The table lists the effective hole mass and minimum direct gap of 12 crystals that contain zinc, calculated with PBEsol in CP2K. All crystal structures had been relaxed with another method, r2SCAN, before these runs.

```
crystal            hole mass (mₑ)  minimum direct gap (eV)
ZnCd6Te6Se (Cm)               0.1                    0.474
Zn2CdTe3 (Cmc2_1)             0.2                    0.844
Zn2CdSe3 (Cmc2_1)             0.2                    0.821
Zn3Te2S (Cmc2_1)              0.3                    1.294
MgZn2CdO4 (R3m)               0.3                    0.310
Zn8Se3S5 (P3m1)               0.4                    1.262
TiZnN2 (P3m1)                 0.4                    1.347
ZrZnN2 (P3m1)                 0.5                    2.610
ZnAu2O4 (I4_1/a)              0.7                    1.266
ZnSiO3 (Imm2)                 1.0                    2.470
Zn2SiSnO6 (R3)                2.6                    2.094
HfZn2SiO6 (R3)                2.8                    3.364
```

On the whole, the minimum direct gap is larger where the effective hole mass is larger. MgZn2CdO4 goes against this: its effective hole mass is larger than that of Zn2CdTe3 (0.3 mₑ against 0.2 mₑ), yet its minimum direct gap is smaller (0.310 eV against 0.844 eV). A further exception: with 0.4 mₑ against 0.3 mₑ, Zn8Se3S5 has a larger effective hole mass than Zn3Te2S, yet a smaller minimum direct gap (1.262 eV against 1.294 eV). Of all entries, HfZn2SiO6 has the largest minimum direct gap (3.364 eV) and MgZn2CdO4 the smallest minimum direct gap (0.310 eV).

Calculations like these leave open whether all the crystals can be made. Some of them exist only on paper.